**Crystals of space group I4_1/amd compared by density and volume per atom**

The table lists the density and volume per atom of 16 crystals of space group I4_1/amd, calculated with PBE in VASP 6.6.1. The calculations do not produce the mean atomic mass. It follows from the formula.

```
crystal  density (g/cm³)  mean atomic mass (u)  volume per atom (Å³)
Pb                  10.3                 207.2                  33.3
S                    2.2                  32.1                  23.7
Ge2Sb                6.4                  89.0                  23.0
Ta2Br               11.6                 147.3                  21.1
Si2P                 3.0                  29.0                  16.3
PdIrSi4              7.2                  68.5                  15.9
VSi2                 3.9                  35.7                  15.3
TaN                 11.0                  97.5                  14.7
ZrO2                 4.7                  41.1                  14.6
SnH2                 4.7                  40.2                  14.2
SnO2                 5.9                  50.2                  14.2
Cu                   8.0                  63.5                  13.3
Fe                   7.2                  55.8                  12.8
Be2Au                9.4                  71.7                  12.6
Ir2B                17.6                 131.8                  12.4
HfSiO4               6.8                  45.1                  11.0
```

Of all entries, Ir2B has the highest density, at 17.6 g/cm³, and S the lowest density, at 2.2 g/cm³. Crystals with a higher density mostly have a higher mean atomic mass as well. Cu runs against this tendency: its density is higher than that of Ge2Sb (8.0 g/cm³ against 6.4 g/cm³), yet its mean atomic mass is lower (63.5 u against 89.0 u). More room per atom explains the lower density of Ge2Sb: each atom occupies 23.0 Å³, against 13.3 Å³ in Cu. This difference exceeds the effect of its heavier atoms.

Compared with measurements, PBE usually gives slightly larger volumes and therefore slightly lower densities.